Here 9 crystals of two elements are set side by side by their bulk modulus, elastic constant C44, Young's modulus and elastic constant C33. Every value was computed with HISS using the unnamed plane-wave code.

<table>
<tr><th>crystal</th><th>bulk modulus (GPa)</th><th>C44 (GPa)</th><th>Young's modulus (GPa)</th><th>C33 (GPa)</th></tr>
<tr><td>MgS (wurtzite)</td><td>61.7</td><td>20.86</td><td>58.0</td><td>89.28</td></tr>
<tr><td>Y2C (R-3m)</td><td>73.1</td><td>23.81</td><td>109.0</td><td>130.09</td></tr>
<tr><td>ZnS (wurtzite)</td><td>81.5</td><td>31.58</td><td>97.0</td><td>156.86</td></tr>
<tr><td>Lu2C (R-3m)</td><td>81.7</td><td>31.25</td><td>133.5</td><td>153.51</td></tr>
<tr><td>ScCu (CsCl type)</td><td>89.7</td><td>44.89</td><td>123.5</td><td>164.76</td></tr>
<tr><td>ScCo (CsCl type)</td><td>137.9</td><td>108.77</td><td>249.9</td><td>269.09</td></tr>
<tr><td>NbAu3 (P4/mmm)</td><td>169.6</td><td>71.68</td><td>133.4</td><td>213.29</td></tr>
<tr><td>TaPd (P4/nmm)</td><td>233.2</td><td>134.73</td><td>257.4</td><td>304.32</td></tr>
<tr><td>Pt3Re (I4/mmm)</td><td>346.5</td><td>205.97</td><td>424.9</td><td>502.29</td></tr>
</table>

In most cases, the crystals with the higher elastic constant C44 are also the ones with the higher bulk modulus. Not every crystal follows suit. Although ZnS exceeds Lu2C in elastic constant C44, with 31.58 GPa against 31.25 GPa, its bulk modulus of 81.5 GPa is lower than that of Lu2C, which is 81.7 GPa.